Calculated with r2SCAN0 in VASP 6.6.1, the maximum atomic spin moment and band gap of 7 crystals that contain nickel are collected in the table below. Relaxation of the crystal structures had been done beforehand with rev-vdW-DF2.

| crystal | structure | max. spin moment of an atom (μB) | band gap (eV) |
|---|---|---|---|
| NiBr2 | R-3m | 1.659 | 4.7 |
| CoNi2BrCl5 | Cm | 2.707 | 4.9 |
| NiSnCl6 | R3 | 1.703 | 5.0 |
| NiSnBr6 | R3 | 1.669 | 3.7 |
| NiSnI6 | R3 | 1.590 | 2.2 |
| Co2NiBrCl5 | Cm | 2.719 | 4.9 |
| Ni3BrCl5 | Cm | 1.695 | 5.0 |

Down one group of the periodic table, the series NiSnCl6 5.0 eV, NiSnBr6 3.7 eV, NiSnI6 2.2 eV shows a band gap that decreases at each step. In general, a larger band gap goes with a larger maximum atomic spin moment in this table. The tendency does not hold for NiSnCl6 and Co2NiBrCl5. Of the two, NiSnCl6 has the larger band gap (5.0 eV against 4.9 eV), while its maximum atomic spin moment is smaller: 1.703 μB against 2.719 μB. A further case runs counter to this pattern. Of the two, Ni3BrCl5 has the larger band gap (5.0 eV, against 4.9 eV for CoNi2BrCl5), and still its maximum atomic spin moment is smaller, with 1.695 μB compared with 2.707 μB. Of the entries, 4 contain chlorine, and their mean band gap is 5.0 eV, compared with 3.5 eV for the remaining crystals.